This table holds calculated values of the electron affinity, minimum direct gap and ionisation energy for 11 films with (11-20) faces that contain selenium, obtained with LDA in VASP. A relaxation with PBE provides the crystal structures used here.

\begin{tabular}{lrrrrr}
\hline
crystal & crystal structure & film & electron affinity (eV) & minimum direct gap (eV) & ionisation energy (eV) \\
\hline
BeSe(11-20) & wurtzite & 14.6 Å & 3.18 & 3.0 & 6.142 \\
Pb3SeS2(11-20) & P-3m1 & 8.6 Å & 3.72 & 1.3 & 4.935 \\
Pb2SeS(11-20) & R-3m & 8.6 Å & 3.78 & 1.2 & 4.937 \\
SnPbSe2(11-20) & R-3m & 8.7 Å & 4.03 & 0.9 & 4.820 \\
ZnHgSe2(11-20) & P3m1 & 4.2 Å & 4.22 & 1.9 & 6.082 \\
Cd3SeS2(11-20) & P3m1 & 4.3 Å & 4.23 & 1.9 & 6.153 \\
BeCdTeSe(11-20) & P3m1 & 12.5 Å & 4.30 & 1.4 & 5.696 \\
HgCdSe2(11-20) & P3m1 & 4.4 Å & 4.32 & 1.6 & 5.946 \\
ZnCd2SeS2(11-20) & P3m1 & 8.3 Å & 4.62 & 1.5 & 6.148 \\
LiGaSe2(11-20) & R3m & 8.1 Å & 4.74 & 1.2 & 5.945 \\
ZnCdTeSe(11-20) & R3m & 19.7 Å & 4.76 & 0.8 & 5.606 \\
\hline
\end{tabular}

Cd3SeS2(11-20) has the highest ionisation energy in the table, 6.153 eV, and SnPbSe2(11-20) has the lowest, 4.820 eV. The ionisation energy and the minimum direct gap largely go together: a higher ionisation energy usually comes with a larger minimum direct gap. The tendency does not hold for ZnCd2SeS2(11-20) and ZnHgSe2(11-20). With 6.148 eV against 6.082 eV, ZnCd2SeS2(11-20) has the higher ionisation energy, yet its minimum direct gap is smaller: 1.5 eV against 1.9 eV. The 3 crystals that contain lead have a mean ionisation energy of 4.897 eV, the others a mean of 5.965 eV.